Reflectances at 589 nm computed for crystals of 5 elements

Below are calculated values of the reflectances at 589 nm for 10 crystals of 5 elements, obtained with r2SCAN in VASP. The mean atomic mass is not a result of the calculations but follows directly from the formula.

| crystal | structure | reflectance at 589 nm (%) | mean atomic mass (u) |
|---|---|---|---|
| Mg4GaInAg2S8 | Amm2 | 16.9 | 47.12 |
| NaAlAgBS4 | I-4 | 17.6 | 37.11 |
| Ca2AgAu3Si2S8 | P2 | 21.2 | 68.22 |
| AlGaTeSeS | Cc | 21.5 | 67.07 |
| Ca2Ag3AuSi2S8 | P2 | 21.5 | 57.09 |
| Ag2HgSnSe2S2 | Fmm2 | 25.2 | 94.64 |
| Mg2Ag4GeSnSe8 | C2 | 30.3 | 81.45 |
| Cu2HgGeTe3S | Cm | 32.1 | 101.90 |
| Cu2HgGeTeS3 | Cm | 32.4 | 78.01 |
| Cu2HgGeTe2S2 | Fmm2 | 32.8 | 89.95 |

On the whole, crystals with a higher mean atomic mass also tend to have a higher reflectance at 589 nm, although the trend is not without exceptions. Ag2HgSnSe2S2 and Cu2HgGeTeS3 run against this tendency. Although the mean atomic mass of Ag2HgSnSe2S2 is higher, 94.64 u as against 78.01 u, its reflectance at 589 nm (25.2 %) is lower than that of Cu2HgGeTeS3 (32.4 %). Averaged over the 4 crystals that contain germanium, the reflectance at 589 nm is 31.9 %, whereas the remaining crystals average 20.6 %.